# Computed volume per atom and density for a set of crystals of space group P4/nmm

Using the unnamed code at the PBE level, we have calculated the volume per atom and density of 10 crystals of space group P4/nmm. The results are collected in the table below. The mean atomic mass requires no calculation, as it is fixed by the chemical formula.

```
crystal  volume per atom (Å³)  density (g/cm³)  mean atomic mass (u)
SiN                      12.6             2.78                    21
CsGaCl                   43.2             3.05                    79
GeSBr                    24.4             4.19                    62
VSi2                     13.9             4.27                    36
Ni2F                     11.8             6.40                    45
Mo2Cl                    19.4             6.49                    76
AgSi                     16.8             6.71                    68
HgH2                     16.6             6.76                    68
LaRuPO                   17.6             6.77                    72
Cr2C                      9.2             6.98                    39
```

In broad terms, the volume per atom tends to be larger where the mean atomic mass is higher. One exception is Ni2F relative to VSi2. The mean atomic mass is 45 u for Ni2F and 36 u for VSi2, but the volume per atom of Ni2F, 11.8 Å³, is smaller than the 13.9 Å³ of VSi2. A second counter-example is provided by LaRuPO and GeSBr, where LaRuPO has the higher mean atomic mass (72 u and 62 u, respectively) but its volume per atom is smaller (17.6 Å³ and 24.4 Å³, respectively).